## Calculated formation energy and elastic constant C11 for crystals of four elements

The values in the table are computed ones: the formation energy and elastic constant C11 of 15 crystals of four elements, from WC runs in SIESTA 5.4.2. The mean atomic mass is not a calculated property here. It is taken straight from the composition given by the formula.

| crystal | formation energy (eV/atom) | mean atomic mass (u) | C11 (GPa) |
|---|---|---|---|
| LiAgSnSb2 (P-4m2) | -0.101 | 95.41 | 71.2 |
| ZnSnTeSe (P3m1) | -0.216 | 97.67 | 46.7 |
| CuBiNF (P3m1) | -0.248 | 76.38 | 94.8 |
| ZnPbTeSe (P3m1) | -0.283 | 119.79 | 47.6 |
| ZnAlSbSe (R3m) | -0.335 | 73.27 | 92.9 |
| Cd2PbSe2S (P-3m1) | -0.570 | 103.67 | 107.1 |
| Zn3Cd2Se2S3 (R3m) | -0.634 | 67.51 | 88.2 |
| NaLiCu2Se2 (P4mm) | -0.634 | 52.49 | 99.2 |
| BaCa2PbSe (P4/mmm) | -0.995 | 100.73 | 81.2 |
| MgZnCd2O4 (P-4m2) | -1.576 | 47.31 | 168.9 |
| AlFeBi2O6 (R3) | -1.826 | 59.68 | 274.1 |
| Sr2NbPbO6 (P4/mmm) | -2.384 | 57.13 | 282.1 |
| KLiNb2O6 (R3) | -2.655 | 32.78 | 158.4 |
| Ba2CaB2O6 (R-3m) | -3.035 | 39.30 | 168.9 |
| KLaTi2O6 (Fm-3m) | -3.309 | 36.97 | 362.3 |

In the elastic constant C11 column the two ends are KLaTi2O6 and ZnSnTeSe: KLaTi2O6 has the highest elastic constant C11 with 362.3 GPa, and ZnSnTeSe the lowest elastic constant C11 with 46.7 GPa. The formation energy and the elastic constant C11 broadly run against each other here. Where the formation energy is higher, the elastic constant C11 is mostly lower. An example that breaks the trend is CuBiNF, which has a higher formation energy than BaCa2PbSe (-0.248 eV/atom and -0.995 eV/atom) but an elastic constant C11 that is higher (94.8 GPa and 81.2 GPa). If we split the table into the 6 crystals that contain oxygen and the rest, the mean elastic constant C11 comes out at 235.8 GPa and 81.0 GPa respectively.